# Computed maximum atomic spin moment and volume per atom of crystals of space group C2/m

For 9 crystals of space group C2/m we calculated the maximum atomic spin moment and volume per atom with PBE+U in VASP, and the results are gathered in the table below. These results say nothing about whether every crystal listed here can be synthesised, and some are known only from calculations.

<table>
<tr><th>crystal</th><th>max. spin moment of an atom (μB)</th><th>volume per atom (Å³)</th></tr>
<tr><td>NaFeSn2F11</td><td>3.80</td><td>14.6</td></tr>
<tr><td>VMn3Ni2O8</td><td>4.58</td><td>11.3</td></tr>
<tr><td>VMn2MoO8</td><td>4.41</td><td>13.7</td></tr>
<tr><td>K2Ti6V2O17</td><td>1.02</td><td>13.5</td></tr>
<tr><td>RbVW2O8</td><td>1.84</td><td>19.1</td></tr>
<tr><td>BaCr3O6</td><td>2.91</td><td>11.8</td></tr>
<tr><td>Sr2CoNi2F10</td><td>2.79</td><td>13.0</td></tr>
<tr><td>MnCd4O5</td><td>4.61</td><td>13.2</td></tr>
<tr><td>Na3V6O13</td><td>1.48</td><td>11.8</td></tr>
</table>

We could not find any clear connection between the volume per atom and the maximum atomic spin moment in these crystals. Although the volume per atom of VMn2MoO8 (13.7 Å³) is almost equal to that of K2Ti6V2O17 (13.5 Å³), the two crystals differ markedly in maximum atomic spin moment: 4.41 μB against 1.02 μB.